For 6 crystals that contain arsenic I calculated the band gaps with LDA, using GPAW, and collected the results below. Structures: relaxed earlier with HSE06, then used as they were. No calculation is behind the mean atomic mass. It is read off the formula.

```
crystal               band gap (eV)  mean atomic mass (u)
Ba2Ca2BiAsS (I4mm)             0.43                  95.8
Ga3In2As5 (Imm2)               0.00                  81.3
Sc2AlGa4InAs8 (Pm)             0.35                  69.4
MgSnAsP (I2_12_12_1)           0.76                  62.2
Mg2ZnAs2 (P3m1)                0.36                  52.8
Al2AsP (P2_1/m)                0.40                  40.0
```

Of all the crystals here, Ga3In2As5 has the smallest band gap, 0.00 eV, and MgSnAsP the largest, 0.76 eV. Band gap and mean atomic mass show no clear connection in this set of crystals.